Below are the surface energy and mean nearest-neighbour distance for 10 films with (10-11) faces, calculated with PBEsol as implemented in VASP 6.6.1.

| crystal | crystal structure | film | surface energy (J/m²) | mean nearest-neighbour distance (Å) |
|---|---|---|---|---|
| FeNi(10-11) | R-3m | 8.5 Å | 2.573 | 2.418 |
| Te(10-11) | P3_221 | 11.6 Å | 0.355 | 2.874 |
| Ag(10-11) | R-3m | 7.4 Å | 1.033 | 2.821 |
| LaCu2(10-11) | P6/mmm | 7.9 Å | 1.040 | 2.606 |
| Ca2P(10-11) | R-3m | 10.6 Å | 0.574 | 2.754 |
| Co6Ir(10-11) | R-3 | 8.3 Å | 2.892 | 2.381 |
| Sc2O3(10-11) | R-3c | 6.6 Å | 1.036 | 2.027 |
| NiTe2(10-11) | CdI2 type | 11.1 Å | 0.480 | 2.514 |
| Fe2Ni(10-11) | CdI2 type | 5.9 Å | 2.434 | 2.388 |
| Ti2O3(10-11) | R-3c | 8.3 Å | 1.785 | 1.904 |

Te(10-11) has the largest mean nearest-neighbour distance in the table at 2.874 Å, while Ti2O3(10-11) has the smallest at 1.904 Å. On the whole, a higher surface energy goes along with a smaller mean nearest-neighbour distance in this set. One pair that goes against the trend is FeNi(10-11) and Sc2O3(10-11). The surface energy is 2.573 J/m² for FeNi(10-11) and 1.036 J/m² for Sc2O3(10-11), while the mean nearest-neighbour distance is 2.418 Å and 2.027 Å, so the mean nearest-neighbour distance of FeNi(10-11) is larger despite its higher surface energy. Ag(10-11) and Sc2O3(10-11) have nearly the same surface energy (1.033 J/m² and 1.036 J/m²), yet their mean nearest-neighbour distance differs clearly, at 2.821 Å and 2.027 Å.